**Crystals that contain carbon: densities of states near the Fermi level**

This table holds calculated densities of states near the Fermi level for 10 crystals that contain carbon. The method was r2SCAN, and the program was GPAW. Unlike the other columns, mean atomic mass is taken from the formula, not calculated.

```
crystal     structure  DOS within 0.2 eV of the Fermi level (states/eV per atom)  mean atomic mass (u)
GeC              Pmma                                                      0.188                  42.3
TaSi4C5          Imm2                                                      0.179                  35.3
MgAl2GeC         P3m1                                                      0.128                  32.6
HfW2CN2          P3m1                                                      0.417                  97.7
VSbC2          P6_3mc                                                      0.553                  49.2
TaC             P-62m                                                      0.560                  96.5
Si4SnC           Imm2                                                      0.111                  40.5
TaV2CN2          Amm2                                                      0.591                  53.8
Hf2TiCN2         Imm2                                                      0.306                  74.1
TaNb3Mo2C3       P3m1                                                      0.387                  76.4
```

A higher density of states near the Fermi level tends to go with a higher mean atomic mass, though not without exceptions. The tendency fails for TaV2CN2 and HfW2CN2: density of states near the Fermi level 0.591 states/eV per atom against 0.417 states/eV per atom, mean atomic mass 53.8 u against 97.7 u. The crystal with the higher density of states near the Fermi level, TaV2CN2, has the lower mean atomic mass. VSbC2 and Hf2TiCN2 are also an exception: VSbC2 has the higher density of states near the Fermi level (0.553 states/eV per atom against 0.306 states/eV per atom), yet its mean atomic mass is lower (49.2 u against 74.1 u). For VSbC2 and TaC the densities of states near the Fermi level are nearly equal, 0.553 states/eV per atom and 0.560 states/eV per atom, while the mean atomic masses differ clearly, 49.2 u and 96.5 u.